Computed shear modulus, Debye temperature and formation energy for crystals that contain cobalt

For each of 8 crystals that contain cobalt, the table shows the shear modulus, Debye temperature and formation energy. These are calculated values (MACE-MPA-0, MACE).

```
crystal      structure  shear modulus (GPa)  elastic Debye temperature (K)  formation energy (eV/atom)
Ti2Co3PtIr2       C2/m                  122                         425.25                      -0.498
V2Ga2Fe3Co         R3m                   93                         490.99                      -0.278
TiTa3Co8         P-4m2                   75                         365.00                      -0.242
TaCo2Ru         P4/mmm                  111                         417.98                      -0.213
In3CoCu           P3m1                   38                         268.20                       0.014
Co2NiCu3         P-3m1                   65                         400.74                       0.048
CoCu3             R-3m                   55                         366.28                       0.077
Co2Cu3AgSn2       Amm2                   39                         279.03                       0.117
```

- The shear modulus mostly goes down as the formation energy goes up.
- The tendency does not hold for CoCu3 and In3CoCu. With 0.077 eV/atom, CoCu3 has a higher formation energy than In3CoCu (0.014 eV/atom), while its shear modulus, 55 GPa, is higher than that of In3CoCu (38 GPa).
- Averaged over the 4 crystals that contain copper, the formation energy is 0.064 eV/atom. For the others it is -0.308 eV/atom.

Keep in mind that some of these crystals have only been described on paper. The calculations do not tell us whether all of them can be made.